## Crystals that contain zinc and their calculated band gap, mean nearest-neighbour distance and minimum optical phonon frequency

We calculated the band gap, mean nearest-neighbour distance and minimum optical phonon frequency of 17 crystals that contain zinc with LDA as implemented in SIESTA, and the table that follows reports the values obtained. The mean atomic mass in the table is not a result of the calculations but follows directly from the chemical formula.

```json
[
  {"crystal": "MgZn2SeS2 (I-4m2)", "band gap (eV)": 2.137, "mean atomic mass (u)": 50, "mean nearest-neighbour distance (Å)": 2.346, "min. optical phonon at Γ (cm⁻¹)": 64.16},
  {"crystal": "ZnO (P4_2/mnm)", "band gap (eV)": 1.048, "mean atomic mass (u)": 41, "mean nearest-neighbour distance (Å)": 1.916, "min. optical phonon at Γ (cm⁻¹)": 30.89},
  {"crystal": "ZnAg (P4/mmm)", "band gap (eV)": 0.000, "mean atomic mass (u)": 87, "mean nearest-neighbour distance (Å)": 2.665, "min. optical phonon at Γ (cm⁻¹)": 182.32},
  {"crystal": "ZnAu2 (cubic Laves)", "band gap (eV)": 0.000, "mean atomic mass (u)": 153, "mean nearest-neighbour distance (Å)": 2.813, "min. optical phonon at Γ (cm⁻¹)": -74.84},
  {"crystal": "Ba2ZnN2 (I4/mmm)", "band gap (eV)": 0.354, "mean atomic mass (u)": 74, "mean nearest-neighbour distance (Å)": 2.131, "min. optical phonon at Γ (cm⁻¹)": 74.22},
  {"crystal": "TiZn2 (cubic Laves)", "band gap (eV)": 0.000, "mean atomic mass (u)": 60, "mean nearest-neighbour distance (Å)": 2.595, "min. optical phonon at Γ (cm⁻¹)": 103.45},
  {"crystal": "ZnGeN2 (P3m1)", "band gap (eV)": 0.000, "mean atomic mass (u)": 42, "mean nearest-neighbour distance (Å)": 1.868, "min. optical phonon at Γ (cm⁻¹)": 120.00},
  {"crystal": "Zn6WO8 (Fm-3m)", "band gap (eV)": 0.000, "mean atomic mass (u)": 47, "mean nearest-neighbour distance (Å)": 2.067, "min. optical phonon at Γ (cm⁻¹)": 64.23},
  {"crystal": "Sc2ZnIr (Heusler)", "band gap (eV)": 0.000, "mean atomic mass (u)": 87, "mean nearest-neighbour distance (Å)": 2.760, "min. optical phonon at Γ (cm⁻¹)": 113.68},
  {"crystal": "ZnHg3Se2S2 (Cm)", "band gap (eV)": 0.000, "mean atomic mass (u)": 111, "mean nearest-neighbour distance (Å)": 2.459, "min. optical phonon at Γ (cm⁻¹)": 19.59},
  {"crystal": "ZnCd2Hg2Se5 (Imm2)", "band gap (eV)": 0.000, "mean atomic mass (u)": 109, "mean nearest-neighbour distance (Å)": 2.571, "min. optical phonon at Γ (cm⁻¹)": 10.35},
  {"crystal": "ZnTlF3 (cubic perovskite)", "band gap (eV)": 3.771, "mean atomic mass (u)": 65, "mean nearest-neighbour distance (Å)": 2.190, "min. optical phonon at Γ (cm⁻¹)": 85.51},
  {"crystal": "Zn2AsI (R3m)", "band gap (eV)": 0.311, "mean atomic mass (u)": 83, "mean nearest-neighbour distance (Å)": 2.458, "min. optical phonon at Γ (cm⁻¹)": 34.20},
  {"crystal": "ZnPbS2 (Pmmn)", "band gap (eV)": 0.235, "mean atomic mass (u)": 84, "mean nearest-neighbour distance (Å)": 2.557, "min. optical phonon at Γ (cm⁻¹)": -149.65},
  {"crystal": "HgZnTe2 (P-4m2)", "band gap (eV)": 0.177, "mean atomic mass (u)": 130, "mean nearest-neighbour distance (Å)": 2.677, "min. optical phonon at Γ (cm⁻¹)": 26.31},
  {"crystal": "Zr2Zn (I4/mmm)", "band gap (eV)": 0.000, "mean atomic mass (u)": 83, "mean nearest-neighbour distance (Å)": 2.874, "min. optical phonon at Γ (cm⁻¹)": 118.46},
  {"crystal": "MgZnAsI (P3m1)", "band gap (eV)": 0.481, "mean atomic mass (u)": 73, "mean nearest-neighbour distance (Å)": 2.486, "min. optical phonon at Γ (cm⁻¹)": 26.42}
]
```

Of all the crystals listed, Zr2Zn shows the largest mean nearest-neighbour distance (2.874 Å) and ZnGeN2 the smallest (1.868 Å). The mean atomic mass and the mean nearest-neighbour distance broadly rise together: crystals whose mean atomic mass is higher usually also have a larger mean nearest-neighbour distance.

Not all crystals follow the trend, as ZnHg3Se2S2 and Zr2Zn show. The mean atomic mass is higher for ZnHg3Se2S2 (111 u versus 83 u), but the mean nearest-neighbour distance of ZnHg3Se2S2, 2.459 Å, is smaller than that of Zr2Zn, 2.874 Å. The same kind of deviation also occurs for Zn2AsI relative to TiZn2, where a higher mean atomic mass (83 u versus 60 u) is accompanied by a mean nearest-neighbour distance that is smaller (2.458 Å versus 2.595 Å). Negative numbers in the following table of phonon frequencies represent imaginary frequencies. Their presence means that the structure is not stable in the form considered here.